Computed electron affinity and ionisation energy for sheets that contain sulfur

The table below collects the electron affinity and ionisation energy for 8 sheets that contain sulfur, computed with PBE+D3(BJ) in GPAW 26.7.0. Before any of these calculations, the crystal structures had been relaxed with PBE, which is another method.

```json
[
  {"crystal": "Bi2S3", "electron affinity (eV)": 5.37, "ionisation energy (eV)": 6.444},
  {"crystal": "Bi4TeS5", "electron affinity (eV)": 5.29, "ionisation energy (eV)": 6.305},
  {"crystal": "GaS", "electron affinity (eV)": 3.73, "ionisation energy (eV)": 6.004},
  {"crystal": "Ga3SeS2", "electron affinity (eV)": 3.78, "ionisation energy (eV)": 5.937},
  {"crystal": "GeSnSe2S2", "electron affinity (eV)": 5.38, "ionisation energy (eV)": 5.779},
  {"crystal": "Bi2Te2S", "electron affinity (eV)": 4.85, "ionisation energy (eV)": 5.694},
  {"crystal": "Bi4Te3S3", "electron affinity (eV)": 5.08, "ionisation energy (eV)": 5.554},
  {"crystal": "Sn3TeSe3S2", "electron affinity (eV)": 5.30, "ionisation energy (eV)": 5.420}
]
```

Nothing in the table has an electron affinity above that of GeSnSe2S2, 5.38 eV, or below that of GaS, 3.73 eV. Here the ionisation energy doesn't say much about the electron affinity, and the two don't line up in any clear way. Split the table into the 4 crystals that contain bismuth and the others, and the mean electron affinity is 5.15 eV for the first group and 4.55 eV for the second.